Listed below are 8 films with (11-20) faces that contain oxygen with their electron affinity, ionisation energy and minimum direct gap. These are calculated values, obtained with LDA in Quantum ESPRESSO. The structures were not relaxed in these calculations but had been relaxed with PBEsol before.

```
crystal	crystal structure	film	electron affinity (eV)	ionisation energy (eV)	minimum direct gap (eV)
LaYO3(11-20)	P3m1	7.6 Å	1.6	4.5	3.164
RbSrCO3F(11-20)	–	8 Å, O at the surface	2.1	5.6	3.502
Rb3Sr3C3S2O7F3(11-20)	–	8 Å, S at the surface	2.5	5.4	2.975
Rb3Sr3Se2C3O7F3(11-20)	–	8 Å, Se at the surface	2.7	5.2	2.568
Al2O3(11-20)	R-3c	9.6 Å	4.0	7.3	3.237
HfTeO(11-20)	P3m1	8.8 Å	4.7	5.7	1.121
ScInO3(11-20)	R3c	10.8 Å	4.9	6.9	2.049
InGaZnO4(11-20)	R3m	8.3 Å	5.1	6.5	1.515
```

There is a general tendency for the ionisation energy to be higher where the electron affinity is larger. For Rb3Sr3Se2C3O7F3(11-20) and RbSrCO3F(11-20) the tendency is reversed. The electron affinity is 2.7 eV for Rb3Sr3Se2C3O7F3(11-20) and 2.1 eV for RbSrCO3F(11-20), while the ionisation energy is 5.2 eV and 5.6 eV, so that the ionisation energy of Rb3Sr3Se2C3O7F3(11-20) is lower despite its larger electron affinity. A further exception concerns InGaZnO4(11-20) and Al2O3(11-20): InGaZnO4(11-20) has the larger electron affinity of the two (5.1 eV against 4.0 eV), yet its ionisation energy is lower than that of Al2O3(11-20) (6.5 eV against 7.3 eV). The ionisation energy is highest for Al2O3(11-20) and lowest for LaYO3(11-20), at 7.3 eV and 4.5 eV.